**Computed values of minimum optical phonon frequency, elastic constant C12 and lattice parameter a for crystals of space group P4/m that contain oxygen**

Calculations with MACE-MPA-0 in MACE 0.3.16 gave the minimum optical phonon frequency, elastic constant C12 and lattice parameter a of 19 crystals of space group P4/m that contain oxygen, which are collected in this table.

```json
[
  {"crystal": "Sr2HfSnO6", "min. optical phonon at Γ (cm⁻¹)": 51, "C12 (GPa)": 87.2, "a (Å)": 5.758},
  {"crystal": "Sr2HfNbO6", "min. optical phonon at Γ (cm⁻¹)": 45, "C12 (GPa)": 99.5, "a (Å)": 5.767},
  {"crystal": "Sr2ZrSnO6", "min. optical phonon at Γ (cm⁻¹)": 38, "C12 (GPa)": 88.5, "a (Å)": 5.788},
  {"crystal": "Sr2NbSnO6", "min. optical phonon at Γ (cm⁻¹)": 24, "C12 (GPa)": 81.4, "a (Å)": 5.755},
  {"crystal": "Sr2ZrHfO6", "min. optical phonon at Γ (cm⁻¹)": 24, "C12 (GPa)": 86.8, "a (Å)": 5.812},
  {"crystal": "Sr2ZrNbO6", "min. optical phonon at Γ (cm⁻¹)": 21, "C12 (GPa)": 96.1, "a (Å)": 5.783},
  {"crystal": "Sr2HfPbO6", "min. optical phonon at Γ (cm⁻¹)": -45, "C12 (GPa)": 84.3, "a (Å)": 5.864},
  {"crystal": "Sr2ZrPbO6", "min. optical phonon at Γ (cm⁻¹)": -51, "C12 (GPa)": 85.4, "a (Å)": 5.894},
  {"crystal": "HfCd2SnO6", "min. optical phonon at Γ (cm⁻¹)": -102, "C12 (GPa)": 125.8, "a (Å)": 5.636},
  {"crystal": "Na2TaNbO6", "min. optical phonon at Γ (cm⁻¹)": -131, "C12 (GPa)": 69.0, "a (Å)": 5.559},
  {"crystal": "TaNbAg2O6", "min. optical phonon at Γ (cm⁻¹)": -160, "C12 (GPa)": 115.9, "a (Å)": 5.615},
  {"crystal": "Li2BiSbO6", "min. optical phonon at Γ (cm⁻¹)": -198, "C12 (GPa)": 125.8, "a (Å)": 5.532},
  {"crystal": "Li2TaSbO6", "min. optical phonon at Γ (cm⁻¹)": -203, "C12 (GPa)": 114.8, "a (Å)": 5.422},
  {"crystal": "Li2TaAsO6", "min. optical phonon at Γ (cm⁻¹)": -217, "C12 (GPa)": 111.6, "a (Å)": 5.237},
  {"crystal": "Li2TaNbO6", "min. optical phonon at Γ (cm⁻¹)": -229, "C12 (GPa)": 96.2, "a (Å)": 5.437},
  {"crystal": "Li2ZrWO6", "min. optical phonon at Γ (cm⁻¹)": -237, "C12 (GPa)": 100.4, "a (Å)": 5.521},
  {"crystal": "HfGe2SnO6", "min. optical phonon at Γ (cm⁻¹)": -247, "C12 (GPa)": 129.4, "a (Å)": 5.609},
  {"crystal": "Sr2HfTiO6", "min. optical phonon at Γ (cm⁻¹)": -249, "C12 (GPa)": 86.0, "a (Å)": 5.660},
  {"crystal": "Li2VBiO6", "min. optical phonon at Γ (cm⁻¹)": -470, "C12 (GPa)": 117.5, "a (Å)": 5.398}
]
```

The highest minimum optical phonon frequency in the table, 51 cm⁻¹, was found for Sr2HfSnO6. The lowest, −470 cm⁻¹, was found for Li2VBiO6. In most cases, a higher minimum optical phonon frequency went with a larger lattice parameter a.

Sr2HfSnO6 and Sr2ZrPbO6 went against this. With a minimum optical phonon frequency of 51 cm⁻¹, Sr2HfSnO6 exceeded Sr2ZrPbO6, at −51 cm⁻¹, yet the lattice parameter a of Sr2HfSnO6 was 5.758 Å and thus smaller than the 5.894 Å of Sr2ZrPbO6. Of the crystals in the table, 9 contain strontium. Their minimum optical phonon frequency averaged −16 cm⁻¹, whereas the others averaged −219 cm⁻¹. A negative frequency in the following table was the record of an imaginary phonon mode. Such a mode showed that the structure could not remain stable in the form that was computed.